Results for sheets that contain lithium: ionisation energy and band gap

For each of 11 sheets that contain lithium, the table gives the ionisation energy and band gap as calculated with HSE06@PBE in GPAW. I took the structures from an earlier relaxation with PBE+D3(BJ).

| crystal | form | ionisation energy (eV) | band gap (eV) |
|---|---|---|---|
| Li2TeO3 | 2 layers | 6.45 | 4.633 |
| LiIO4 | single layer | 9.82 | 4.672 |
| LiAuI4 | 2 layers | 6.57 | 1.261 |
| LiBiBr4 | 2 layers | 7.49 | 3.274 |
| LiBiCl4 | 3 layers | 8.10 | 3.771 |
| Li4I2O | 3 layers | 6.75 | 5.440 |
| Li3AlGa2S6 | single layer | 7.70 | 3.811 |
| LiGaCl4 | 3 layers | 8.76 | 4.588 |
| LiPH2O2 | 2 layers | 7.45 | 6.777 |
| NaLiNb2Br12 | single layer | 7.45 | 2.868 |
| Li2ReCl6 | 2 layers | 7.45 | 2.825 |

At the top of the band gap range is LiPH2O2 with 6.777 eV, and at the bottom is LiAuI4 with 1.261 eV. There is no clear trend linking the band gap to the ionisation energy in these results. Crystals that contain oxygen (4 of them) average 5.380 eV in band gap, while the others average 3.200 eV.